The table holds calculated ionisation energy, electron affinity and band gap for 9 films that contain fluorine. All runs used HSE06 in VASP. The geometries come from an earlier relaxation with PBE.

\begin{tabular}{lrrrrr}
\hline
crystal & crystal structure & film & ionisation energy (eV) & electron affinity (eV) & band gap (eV) \\
\hline
K2SiF6(110) & – & 12 Å, F at the surface & 10.020 & 1.287 & 8.733 \\
KF(001) & – & 8 Å, K at the surface & 7.514 & 0.861 & 6.653 \\
Cs2CdF4(001) & I4/mmm & 22.3 Å & 6.924 & 1.061 & 5.864 \\
KCaCO3F(11-20) & P-6m2 & 5.2 Å & 6.868 & 1.474 & 5.395 \\
PbF2(111) & fluorite & 3.5 Å & 7.924 & 3.027 & 4.897 \\
Pb2ClOF(110) & Cmme & 5.3 Å & 6.170 & 2.118 & 4.051 \\
LuYSe2F2(11-20) & R-3m & 8.1 Å & 5.895 & 2.658 & 3.237 \\
Sr4N2ClF(11-20) & – & 8 Å, Cl at the surface & 2.933 & 1.524 & 1.408 \\
Sr2NF(11-20) & R-3m & 7.6 Å & 2.767 & 1.594 & 1.173 \\
\hline
\end{tabular}

As a rule, the ionisation energy is higher where the band gap is larger, with some exceptions. I note an exception in Cs2CdF4(001) and PbF2(111). The band gap is 5.864 eV for Cs2CdF4(001) and 4.897 eV for PbF2(111), and the ionisation energy is 6.924 eV and 7.924 eV, so the ionisation energy of Cs2CdF4(001) is lower. For the 3 entries that contain potassium, the mean ionisation energy comes to 8.134 eV. For the others it is 5.436 eV. Of all entries, K2SiF6(110) shows the highest ionisation energy, 10.020 eV. At the other end is Sr2NF(11-20), with 2.767 eV.